In this section we turn to 13 crystals that contain phosphorus, whose formation energy and density were calculated with PBEsol using VASP and are set out in the table below. The mean atomic mass in the table is not a result of the calculations but follows directly from the chemical formula.

| crystal | formation energy (eV/atom) | density (g/cm³) | mean atomic mass (u) |
|---|---|---|---|
| AlGa3In4As4P4 (P1) | -0.2749 | 4.847 | 70 |
| Al2Ga3Sb4P (Imm2) | -0.1474 | 4.809 | 78 |
| Zr2Ru2AsP (P-6) | -1.0374 | 8.740 | 82 |
| SiBPN4 (R3) | -0.9581 | 2.528 | 18 |
| Ga6InSb5P2 (R3m) | -0.1130 | 5.312 | 86 |
| Ca3GeP (Pm-3m) | -0.5786 | 2.463 | 45 |
| GaIn3Sb2P2 (Fmm2) | -0.1099 | 5.288 | 90 |
| Li4CdP2 (R-3m) | -0.5148 | 2.570 | 29 |
| Ca3Ag3As2P (P-62c) | -0.8088 | 5.721 | 69 |
| AlInB4As2P4 (P-4m2) | -0.0625 | 4.081 | 38 |
| K4PI (R-3m) | -0.6702 | 2.015 | 52 |
| FeMoBiP (P3m1) | -0.0295 | 10.050 | 98 |
| In4As2PN (Cm) | -0.0207 | 5.693 | 82 |

A tendency can be seen between the two properties, in that a higher density usually comes with a higher mean atomic mass. Compare Li4CdP2 and K4PI. Although the density of Li4CdP2 is higher (2.570 g/cm³ against 2.015 g/cm³), its mean atomic mass (29 u) is lower than the 52 u of K4PI.

The comparison between K4PI and Li4CdP2 shows that heavier atoms do not by themselves mean a higher density. Each atom in K4PI occupies 43.15 Å³, in Li4CdP2 only 18.66 Å³, and since density is mean atomic mass divided by volume per atom, this larger volume makes K4PI the less dense of the two. The tendency is broken as well by Ca3Ag3As2P and GaIn3Sb2P2. Of the two, Ca3Ag3As2P has the higher density (5.721 g/cm³ against 5.288 g/cm³), whereas its mean atomic mass is lower: 69 u for Ca3Ag3As2P and 90 u for GaIn3Sb2P2. The lower density of GaIn3Sb2P2 may seem surprising, given that its atoms are heavier than those of Ca3Ag3As2P. The explanation lies wholly in the volume per atom, which is 28.25 Å³ for GaIn3Sb2P2 and only 20.14 Å³ for Ca3Ag3As2P, and density is the mean atomic mass divided by this volume.